# Computed gap between filled and empty levels and maximum atomic spin moment for point defects in crystals that contain oxygen

The table we put together listed the gap between filled and empty levels and maximum atomic spin moment of 9 point defects in crystals that contain oxygen, all calculated with PBEsol in the unnamed plane-wave code.

\begin{tabular}{lrrrr}
\hline
crystal & crystal structure & defect & gap between filled and empty levels (eV) & max. spin moment of an atom (μB) \\
\hline
Si3GeO8 & Cmmm & N-doped, cell of 48 atoms & 0.545 & 0.5 \\
K2TaSbO6 & Fm-3m & middle pair of N dopants, cell of 40 atoms & 0.417 & 1.1 \\
TiO2 & Pnma & Er-doped, cell of 24 atoms & 0.313 & 3.1 \\
SiO2 & rutile & 25\% Na & 0.000 & 0.6 \\
NiMoO4 & P2/c & Cu-doped, cell of 24 atoms & 0.000 & 1.4 \\
NaV3O8 & P2\_1/m & O vacancy (site 1 of 8), cell of 47 atoms & 0.000 & 0.3 \\
BeO & wurtzite & 2.78\% P & 0.000 & 0.3 \\
Ta2NiO6 & P4\_2/mnm & Ga-doped, cell of 36 atoms & 0.000 & 1.4 \\
Co3O4 & Fd-3m & O vacancy, cell of 27 atoms & 0.000 & 2.0 \\
\hline
\end{tabular}

Between gap between filled and empty levels and maximum atomic spin moment we found no clear relation in this table.